A table of computed static permittivity, transverse speed of sound, formation energy and refractive index for crystals of space group Cc

This table gives computed static permittivity, transverse speed of sound, formation energy and refractive index for 6 crystals of space group Cc. The calculations used PBE as implemented in VASP.

```
crystal  static relative permittivity  transverse speed of sound (km/s)  formation energy (eV/atom)  long-wavelength refractive index
SnSiO4                              5                               2.1                       -2.04                               1.5
HfGeN2O                             7                               2.4                       -1.28                               2.0
SiSnN2O                             8                               3.5                       -0.90                               2.0
SnCO4                               9                               2.4                       -1.20                               1.9
TiSiN2O                             9                               4.1                       -1.71                               2.2
ZrSiN2O                             9                               3.7                       -1.81                               2.1
```

- The transverse speed of sound reaches its maximum of 4.1 km/s for TiSiN2O. Its minimum, 2.1 km/s, belongs to SnSiO4.
- A higher refractive index usually goes with a higher transverse speed of sound in this set.
- Averaged over the 3 crystals that contain tin, the transverse speed of sound is 2.7 km/s. The other crystals give a mean of 3.4 km/s.